Below are the effective electron masses of 9 crystals of three elements, as calculated using PBEsol in CP2K 2026.2. All structures were first relaxed at the LDA level. The mean atomic mass is not a calculated result: it follows directly from the chemical formula.

```
crystal           mean atomic mass (u)  electron mass (mₑ)
Al3Sb2As (Imm2)                     67               0.343
HfWO5 (I4mm)                        63               0.428
MgZnSe2 (P6_3mc)                    62               0.120
WSnO5 (I4mm)                        55               1.288
ZrWO5 (I4mm)                        51               0.418
MgZn2S3 (Cc)                        42               0.193
AlInO3 (C2/m)                       38               0.259
Sr2CaF6 (P-3m1)                     37               0.519
AlGaO3 (C2/m)                       29               0.323
```

No clear trend links mean atomic mass with effective electron mass across these crystals.